For 11 crystals of space group R3m, the minimum direct gaps listed here were calculated with HSE06, using VASP. All structures had first been relaxed with rev-vdW-DF2. The mean atomic mass in the table is not a result of the calculations but follows from the formula.

```
crystal,mean atomic mass (u),minimum direct gap (eV)
BN,12,6.110
TaPb3PO8,74,4.064
SiPbP2,74,1.565
CuBiNCl,80,1.514
BaSnPCl,81,1.599
AgBiNCl,92,2.088
GeTe,100,0.993
GeBiSbSe4,103,0.513
SnBiSbSe4,109,0.408
PbSb2Te2S2,110,0.160
BiSbTe2Se,133,0.632
```

A larger minimum direct gap is, for the most part, accompanied by a lower mean atomic mass. An exception appears with AgBiNCl and SiPbP2. Although AgBiNCl has the larger minimum direct gap (2.088 eV against 1.565 eV), its mean atomic mass of 92 u is higher than the 74 u of SiPbP2. At the top of the range in minimum direct gap stands BN with 6.110 eV, while PbSb2Te2S2, with 0.160 eV, sits at the bottom. Not all of these crystals are necessarily makeable, and calculations of this kind do not settle the question. Some exist only on paper.